The table lists mean nearest-neighbour distance and minimum direct gap for 17 films that contain gallium. All values were calculated with PBEsol in the unnamed plane-wave code.

<table>
<tr><th>crystal</th><th>crystal structure</th><th>film</th><th>mean nearest-neighbour distance (Å)</th><th>minimum direct gap (eV)</th></tr>
<tr><td>GaCl2(001)</td><td>Pnna</td><td>14.2 Å</td><td>2.3124</td><td>3.57</td></tr>
<tr><td>Al5GaN6(10-10)</td><td>–</td><td>9 Å, Al at the surface</td><td>1.8482</td><td>2.82</td></tr>
<tr><td>Ga2AsN(11-20)</td><td>P3m1</td><td>3.6 Å</td><td>2.0405</td><td>2.14</td></tr>
<tr><td>Al2Ga2GeO8(001)</td><td>C2/m</td><td>22.9 Å</td><td>1.8314</td><td>1.51</td></tr>
<tr><td>Zn2GaNO2(100)</td><td>Cmc2_1</td><td>14.4 Å</td><td>1.9132</td><td>1.33</td></tr>
<tr><td>GaInAsP(010)</td><td>Cm</td><td>8.1 Å</td><td>2.4190</td><td>1.30</td></tr>
<tr><td>GaSb(11-20)</td><td>wurtzite</td><td>8.6 Å</td><td>2.6231</td><td>1.29</td></tr>
<tr><td>Al2GaAsP2(010)</td><td>Imm2</td><td>9.8 Å</td><td>2.3614</td><td>1.13</td></tr>
<tr><td>Ga2AsP(110)</td><td>I-42d</td><td>9.8 Å</td><td>2.3632</td><td>1.09</td></tr>
<tr><td>AlGa2In3As3P3(010)</td><td>Cm</td><td>18.3 Å</td><td>2.4447</td><td>0.84</td></tr>
<tr><td>GaInO3(001)</td><td>C2/m</td><td>5.9 Å</td><td>1.8885</td><td>0.80</td></tr>
<tr><td>Ga5Sb3AsN(100)</td><td>–</td><td>8 Å, N at the surface</td><td>2.3091</td><td>0.76</td></tr>
<tr><td>GaIn2As3(11-20)</td><td>P3m1</td><td>6.3 Å</td><td>2.5354</td><td>0.72</td></tr>
<tr><td>Ga5Sb3As2(100)</td><td>–</td><td>8 Å, As at the surface</td><td>2.5180</td><td>0.70</td></tr>
<tr><td>Al2Ga3InSb6(10-10)</td><td>P31m</td><td>19.7 Å</td><td>2.6548</td><td>0.57</td></tr>
<tr><td>AlGaIn2Sb4(11-20)</td><td>P3m1</td><td>6.7 Å</td><td>2.7064</td><td>0.54</td></tr>
<tr><td>AlGa4Bi5(100)</td><td>Imm2</td><td>9.0 Å</td><td>2.7337</td><td>0.28</td></tr>
</table>

Crystals with a larger mean nearest-neighbour distance mostly have a smaller minimum direct gap. The rule has exceptions. One exception is GaInAsP(010). Its mean nearest-neighbour distance of 2.4190 Å exceeds the 1.8885 Å of GaInO3(001). Its minimum direct gap, 1.30 eV, is nevertheless larger than the 0.80 eV of GaInO3(001). GaSb(11-20) and Ga5Sb3AsN(100) form another exception. GaSb(11-20) has the larger mean nearest-neighbour distance of the two, at 2.6231 Å against 2.3091 Å. Its minimum direct gap, however, is larger than that of Ga5Sb3AsN(100), at 1.29 eV against 0.76 eV. The crystals GaCl2(001) and Ga5Sb3AsN(100) have nearly the same mean nearest-neighbour distance, 2.3124 Å and 2.3091 Å. Their minimum direct gap differs clearly, with 3.57 eV for GaCl2(001) and 0.76 eV for Ga5Sb3AsN(100). Of the crystals in the table, AlGa4Bi5(100) has the largest mean nearest-neighbour distance, at 2.7337 Å. The smallest mean nearest-neighbour distance belongs to Al2Ga2GeO8(001), at 1.8314 Å.